### Crystals that contain silicon: calculated minimum direct gap, volume per atom, minimum optical phonon frequency and maximum zone-centre phonon frequency without LO shift

This table gathers calculated values of minimum direct gap, volume per atom, minimum optical phonon frequency and maximum zone-centre phonon frequency without LO shift for 9 crystals that contain silicon. The calculations used r2SCAN and were run in GPAW 26.7.0.

| crystal | minimum direct gap (eV) | volume per atom (Å³) | min. optical phonon at Γ (cm⁻¹) | max. phonon at Γ, no LO shift (cm⁻¹) |
|---|---|---|---|---|
| Si2GeSn (R3m) | 0.170 | 24.284 | 65.73 | 392 |
| SiGe7 (P-4m2) | 0.740 | 22.520 | 74.65 | 402 |
| SiGe5 (I-4m2) | 0.744 | 22.403 | 80.24 | 403 |
| SiGe (Ama2) | 0.682 | 21.458 | 74.93 | 480 |
| Si7Sn (P-43m) | 0.411 | 21.781 | 105.99 | 487 |
| CrSi2 (P6_422) | 0.782 | 11.645 | 209.30 | 490 |
| Si3Ge (Pmn2_1) | 0.616 | 20.809 | 80.16 | 498 |
| Si7Ge (I-42m) | 0.884 | 20.518 | 137.12 | 512 |
| NaLiSiH6 (F-43m) | 2.515 | 9.469 | 44.74 | 1987 |

The minimum direct gap and the volume per atom broadly move in opposite directions: where the minimum direct gap is larger, the volume per atom is mostly smaller. An exception appears for SiGe5 and Si3Ge, where SiGe5 has the larger minimum direct gap (0.744 eV against 0.616 eV) but a larger volume per atom (22.403 Å³ against 20.809 Å³). Among these crystals, NaLiSiH6 has the largest minimum direct gap (2.515 eV) and Si2GeSn the smallest (0.170 eV). On average, the minimum direct gap is 0.639 eV for the 6 crystals that contain germanium and 1.236 eV for the others.